## Calculated change in volume per atom, distance to the site's neighbours and substitution energy of point defects in crystals that contain selenium

The table lists change in volume per atom, distance to the site's neighbours and substitution energy for 8 point defects in crystals that contain selenium, calculated with r2SCAN in the unnamed plane-wave code.

\begin{tabular}{lrrrrr}
\hline
crystal & crystal structure & defect & change in volume (\%) & mean distance to neighbours (Å) & substitution energy (eV) \\
\hline
InCuSe2 & P-4m2 & Sn-doped, cell of 32 atoms & 0.930 & 2.728 & 1.37 \\
Mg2GaCuSe4 & I-42m & S-doped, cell of 40 atoms & -0.754 & 2.388 & -0.32 \\
Cu3PSe4 & I-42m & Sn-doped, cell of 40 atoms & 1.873 & 2.556 & -1.02 \\
ZrSeF2 & P4/mmm & Sb-doped, cell of 32 atoms & 1.752 & 2.204 & 6.78 \\
MgPbTeSe & R3m & Ga-doped, cell of 28 atoms & -1.231 & 3.130 & 1.00 \\
SrYCuSe3 & Cmcm & Mn-doped, cell of 36 atoms & 0.586 & 2.506 & 0.41 \\
Sb4Te4SeS & P1 & I-doped, cell of 30 atoms & 2.700 & 3.324 & 0.10 \\
GeSe2 & I-42d & Te-doped, cell of 48 atoms & 0.946 & 2.565 & 0.49 \\
\hline
\end{tabular}

The change in volume per atom ranges from −1.231 % for Ga-doped MgPbTeSe to 2.700 % for I-doped Sb4Te4SeS. No pattern connecting substitution energy and change in volume per atom emerges from this table.

The defects are neutral, and their energies are for atoms exchanged with the pure elements.